Calculated values of the density, minimum optical phonon frequency, volume per atom and elastic constant C11 are reported here for 12 crystals with the Heusler structure. All calculations used r2SCAN as implemented in GPAW.

```
crystal  density (g/cm³)  min. optical phonon at Γ (cm⁻¹)  volume per atom (Å³)  C11 (GPa)
LiPd2Sn              9.0                           111.26                  15.7     125.45
LiCrRu2              8.9                           110.55                  12.2     328.22
LiIn2Rh              8.3                           137.31                  17.0     124.91
LiInAg2              7.9                            87.10                  17.7      77.95
MnCo2Si              7.6                           275.57                  11.0     352.56
Li2CdPb              7.0                            67.82                  19.7      43.46
Li2CdGe              5.0                            85.09                  16.4      47.65
CsNa2Bi              4.7                            55.97                  34.6      35.91
CsNa2As              3.7                            68.42                  28.7      45.82
CsNa2P               3.2                            88.95                  27.2      49.60
NaLi2As              2.8                           152.57                  16.5      66.43
NaLi2P               1.9                           188.48                  15.2      75.52
```

In general, the elastic constant C11 is lower where the volume per atom is larger, although the trend is not strict. LiInAg2 and Li2CdGe run against this tendency. The volume per atom of LiInAg2 is larger (17.7 Å³ against 16.4 Å³), yet its elastic constant C11 is higher (77.95 GPa against 47.65 GPa). The elastic constant C11 ranges from 35.91 GPa for CsNa2Bi to 352.56 GPa for MnCo2Si.